Below are the work function and density of states near the Fermi level for 12 films with (001) faces. I computed every value with rev-vdW-DF2 in CP2K. Before these runs, the structures were relaxed with PBEsol.

| crystal | crystal structure | film | work function (eV) | DOS within 0.2 eV of the Fermi level (states/eV per atom) |
|---|---|---|---|---|
| LiAlSi(001) | P4/nmm | 6.6 Å | 3.47 | 0.134 |
| Ti2Si3Ge(001) | P2/c | 8.6 Å | 4.09 | 0.697 |
| MoGe2(001) | Pnma | 4.3 Å | 4.23 | 0.848 |
| Ti4ZnAs4Se(001) | I4/mmm | 5.1 Å | 4.27 | 1.046 |
| PdSb2(001) | Pa-3 | 9.7 Å | 4.44 | 0.429 |
| Ag(001) | fcc | 10.1 Å | 4.49 | 0.244 |
| VC(001) | – | 8 Å, V at the surface | 4.57 | 0.601 |
| W2MoSi6(001) | Fmmm | 6.8 Å | 4.59 | 0.683 |
| ZrVC2(001) | – | 8 Å, Zr at the surface | 4.61 | 0.480 |
| WSi2(001) | I4/mmm | 11.7 Å | 4.64 | 0.496 |
| AlCo(001) | P2_13 | 11.4 Å | 4.69 | 1.073 |
| PtSi(001) | Pnma | 14.8 Å | 4.86 | 0.345 |

I find no clear relation between the density of states near the Fermi level and the work function in this table. I get the smallest work function for LiAlSi(001) (3.47 eV) and the largest work function for PtSi(001) (4.86 eV).